**Table of distance to the site's neighbours and maximum gap near the Fermi level for point defects in crystals that contain selenium**

For 8 point defects in crystals that contain selenium I calculated the distance to the site's neighbours and maximum gap near the Fermi level with PBEsol, using GPAW, and collected the results below.

```
crystal    crystal structure                             defect  mean distance to neighbours (Å)  max. gap near the Fermi level (eV)
Ga2Se3                    Cc                             25% Ge                             2.52                                0.41
Zn8Se3S5                P3m1                              20% P                             2.35                                0.53
PtSn2Se5S                  –                      25% In, sheet                             2.71                                0.79
SnSeS                      –                    14.3% Cl, sheet                             2.79                                0.91
ZnBi2Se4                   –                      25% As, sheet                             2.63                                0.76
MgCdSeS                  R3m                           14.3% Br                             2.80                                1.51
YInSe2S                    –                    14.3% Ca, sheet                             2.66                                1.55
Ga4Se3S                    –  Pb-doped, sheet, cell of 32 atoms                             2.77                                1.37
```

The maximum gap near the Fermi level runs from 0.41 eV for Ga2Se3 with 25% Ge up to 1.55 eV for YInSe2S with 14.3% Ca. There is a rough trend. A larger distance to the site's neighbours usually comes with a larger maximum gap near the Fermi level. SnSeS with 14.3% Cl and YInSe2S with 14.3% Ca go against this. SnSeS with 14.3% Cl has the larger distance to the site's neighbours of the two (2.79 Å against 2.66 Å), yet its maximum gap near the Fermi level is smaller: 0.91 eV against 1.55 eV.